Using VASP with r2SCAN+rVV10, we computed the band gaps of 7 crystals that contain indium. The table summarizes the results. Structural relaxation was done separately, with PBEsol. The mean atomic mass is not a calculated result but follows from the formula.

| crystal | structure | band gap (eV) | mean atomic mass (u) |
|---|---|---|---|
| YInN2 | R-3m | 2.205 | 57.94 |
| YScInN3 | P3m1 | 1.562 | 48.45 |
| YSc2In2N5 | Immm | 1.502 | 47.85 |
| GaIn5P6 | P-4m2 | 1.168 | 69.14 |
| CaIn | I4/mmm | 0.000 | 77.45 |
| In4Au | C2/m | 0.000 | 131.25 |
| GaIn2SbN2 | P3m1 | 0.000 | 74.86 |

On the whole, entries whose band gap is larger show a lower mean atomic mass. Compare YInN2 and YSc2In2N5: YInN2 has the larger band gap, 2.205 eV against 1.502 eV, yet its mean atomic mass of 57.94 u is higher than the 47.85 u found for YSc2In2N5. The 3 crystals that contain yttrium have a mean band gap of 1.756 eV, the others 0.292 eV. As with all such calculations, it remains open whether all of these crystals can be made. Several exist only on paper.